For 9 sheets that contain zinc, the energy above the bulk and layer spacing were calculated with PET-MAD-S 1.6+D3(BJ) using UPET 0.3.1 and are given below.

| crystal | form | energy above the bulk (J/m²) | layer spacing (Å) |
|---|---|---|---|
| ZnH2O2 | 2 layers | 0.62 | 4.5728 |
| ZnIn2S4 | 2 layers | 0.60 | 12.3243 |
| ZnPS3 | 2 layers | 0.33 | 6.4526 |
| Zn2PBr | 2 layers | 0.32 | 6.8280 |
| ZnAl2P2I2 | 2 layers | 0.30 | 6.0693 |
| ZnPbTeSe | 2 layers | 0.28 | 8.1431 |
| MgZnCl4 | 2 layers | 0.24 | 5.8397 |
| MgZnBr4 | 2 layers | 0.24 | 6.2661 |
| ZnGeBr6 | 5 layers | 0.22 | 6.1537 |

The highest energy above the bulk belongs to ZnH2O2 (0.62 J/m²). The lowest belongs to ZnGeBr6 (0.22 J/m²). In this table, the layer spacing and the energy above the bulk show no clear relation.